The table lists the ionisation energy, electron affinity and minimum direct gap of 8 films that contain silver. The values were calculated with HSE06 in VASP. Before the calculations, all structures were relaxed with PBE.

\begin{tabular}{lrrrrr}
\hline
crystal & crystal structure & film & ionisation energy (eV) & electron affinity (eV) & minimum direct gap (eV) \\
\hline
AgBiS(010) & Pnma & 4.4 Å & 5.425 & 4.561 & 0.989 \\
RhAgO2(11-20) & R-3m & 9.3 Å & 5.433 & 4.095 & 1.341 \\
Cu3AgO2(0001) & R-3m & 9.2 Å & 6.186 & 4.087 & 2.168 \\
InAgSe2(110) & I-42d & 6.6 Å & 6.281 & 4.066 & 2.214 \\
AgCl(001) & rock salt & 16.8 Å & 6.572 & 4.036 & 3.805 \\
Ga2Ag2TeS3(110) & – & 8 Å, Te at the surface & 6.159 & 3.541 & 2.617 \\
ScAgS2(11-20) & R3m & 7.5 Å & 6.421 & 3.496 & 2.925 \\
NaAgBrCl(11-20) & R3m & 6.2 Å & 6.495 & 2.623 & 3.897 \\
\hline
\end{tabular}

The table shows a tendency. The larger the electron affinity, the smaller the minimum direct gap, in most cases. Compare AgCl(001) and Ga2Ag2TeS3(110). The electron affinity is 4.036 eV for AgCl(001) and 3.541 eV for Ga2Ag2TeS3(110). The minimum direct gap is 3.805 eV for AgCl(001) and 2.617 eV for Ga2Ag2TeS3(110). So AgCl(001) has the larger electron affinity but the larger minimum direct gap. The minimum direct gap ranges from 0.989 eV for AgBiS(010) to 3.897 eV for NaAgBrCl(11-20). The electron affinity is almost equal for InAgSe2(110) (4.066 eV) and AgCl(001) (4.036 eV). The minimum direct gap is not: 2.214 eV against 3.805 eV.